**Crystals that contain yttrium: elastic constant C12 and maximum zone-centre phonon frequency without LO shift**

The table below lists the elastic constant C12 and maximum zone-centre phonon frequency without LO shift of 10 crystals that contain yttrium, all calculated with PET-OMat-S in UPET 0.3.1.

| crystal | C12 (GPa) | max. phonon at Γ, no LO shift (cm⁻¹) |
|---|---|---|
| Y2MoGeS8 (I-4m2) | 16 | 490.55 |
| YAl2 (cubic Laves) | 31 | 382.69 |
| YInN2 (P-3m1) | 93 | 562.23 |
| YAg2B2C (I4/mmm) | 147 | 1455.20 |
| YNi3 (Cu3Au type) | 92 | 231.55 |
| GdYP2 (R-3m) | 41 | 292.14 |
| Y3Sc3GaN7 (R3m) | 115 | 596.41 |
| LiYTe2 (R-3m) | 19 | 219.78 |
| Y4TaN5 (I4) | 87 | 501.71 |
| YMnGa (P4/nmm) | 37 | 217.60 |

On the whole, the elastic constant C12 follows the maximum zone-centre phonon frequency without LO shift: where the maximum zone-centre phonon frequency without LO shift is higher, the elastic constant C12 tends to be higher too. The tendency does not hold for Y2MoGeS8 and YNi3. Although the maximum zone-centre phonon frequency without LO shift of Y2MoGeS8 is higher (490.55 cm⁻¹ against 231.55 cm⁻¹), its elastic constant C12 is lower than that of YNi3 (16 GPa against 92 GPa). Of all the crystals in the table, YAg2B2C has the highest maximum zone-centre phonon frequency without LO shift at 1455.20 cm⁻¹, while YMnGa has the lowest at 217.60 cm⁻¹. Calculations of this kind do not tell us whether all of these crystals can actually be made, and some of them exist only on paper.